For 12 crystals that contain rubidium I ran r2SCAN calculations in the unnamed code to get the mean nearest-neighbour distance and effective electron mass. The values are in the table.

| crystal | structure | mean nearest-neighbour distance (Å) | electron mass (mₑ) |
|---|---|---|---|
| RbBr | CsCl type | 3.57 | 0.3 |
| Cs3Rb2Ca2As3 | Imm2 | 3.44 | 0.2 |
| RbBiTe2 | P6_3/mmc | 3.30 | 0.2 |
| RbCa2AsSe | I-4m2 | 2.92 | 0.3 |
| Rb5KF6 | C2/m | 2.75 | 0.5 |
| RbK5F6 | C2/m | 2.64 | 0.5 |
| RbLiTa2O6 | R32 | 2.12 | 0.5 |
| Rb2KTaNb2O9 | P3m1 | 2.08 | 0.8 |
| RbKNb2O6 | R3m | 2.07 | 0.9 |
| RbLuTi2O6 | Amm2 | 1.99 | 2.1 |
| Rb2Ag2SiGeO6 | C2 | 1.94 | 0.4 |
| Rb3As5O9 | P31m | 1.94 | 0.6 |

As a rough rule, a larger mean nearest-neighbour distance comes with a smaller effective electron mass in these crystals. One exception is Rb2KTaNb2O9: its mean nearest-neighbour distance is larger than that of Rb2Ag2SiGeO6 (2.08 Å against 1.94 Å), yet its effective electron mass is larger (0.8 mₑ against 0.4 mₑ).

Whether every crystal here can be made is not something these calculations show. Some are only on paper.